Young's modulus and Debye temperature of crystals of space group Pmm2 that contain nickel

Listed below are 15 crystals of space group Pmm2 that contain nickel with their Young's modulus and Debye temperature, as obtained from MACE-MPA-0 calculations in MACE 0.3.16.

| crystal | Young's modulus (GPa) | elastic Debye temperature (K) |
|---|---|---|
| Fe3Co2Ni7 | 250.06 | 498.0 |
| Co6NiRu | 253.85 | 477.0 |
| FeNi2Rh | 252.61 | 464.9 |
| CoNi2Cu | 221.00 | 459.7 |
| FeCo2Ni4Ag | 211.32 | 437.7 |
| MnFe2Ni6Pd3 | 222.70 | 436.8 |
| FeCo2Ni | 186.77 | 426.7 |
| Fe2Ni4PdPt | 236.28 | 416.0 |
| MnFe2Ni5Pd4 | 210.80 | 415.0 |
| Fe2CoNi | 153.89 | 390.1 |
| Fe2Ni6Pd3Pt | 208.36 | 389.3 |
| CrFeNiPt | 222.61 | 386.4 |
| Fe5Ni4AgPt2 | 204.09 | 379.8 |
| NiCu2Pt | 167.81 | 321.9 |
| NiCu5Sn2 | 106.56 | 289.8 |

In general, a higher Debye temperature goes with a higher Young's modulus in this table, although the relation does not hold for every pair. An exception to this tendency is FeCo2Ni: its Debye temperature is higher than that of CrFeNiPt (426.7 K against 386.4 K), yet its Young's modulus is lower (186.77 GPa against 222.61 GPa).